This table holds minimum optical phonon frequency and shear modulus of 11 crystals of four elements, each computed with MACE-MPA-0+D3(BJ) using MACE.

| crystal | structure | min. optical phonon at Γ (cm⁻¹) | shear modulus (GPa) |
|---|---|---|---|
| LaLuY2O6 | Pm | 76.91 | 46.78 |
| Al5GaAs4P2 | Cm | 82.96 | 38.22 |
| AlGaP2Se8 | C2 | 31.89 | 13.27 |
| Cd2SiGeN4 | I-4 | 105.04 | 64.15 |
| HfTiPb2O6 | Amm2 | 17.38 | 49.47 |
| Sb4Te4SeS | P2/m | 49.68 | 17.74 |
| Al2BSbAs2 | Cm | 78.01 | 30.54 |
| Hf2Zn2GeO8 | C2/m | 67.84 | 23.46 |
| Bi2Sb2Te5Se | R3m | 22.49 | 18.28 |
| Sr3HfSnO7 | I4mm | 52.20 | 77.99 |
| SrCaHf2O6 | P4/mmm | -134.19 | 90.63 |

Of all entries, SrCaHf2O6 has the highest shear modulus at 90.63 GPa, while AlGaP2Se8 has the lowest at 13.27 GPa. The shear modulus and the minimum optical phonon frequency show no clear relation in this table. Any frequency listed below zero is imaginary, which means this form of the structure is not stable. These calculations do not show whether all of these crystals can be made, and some exist only on paper.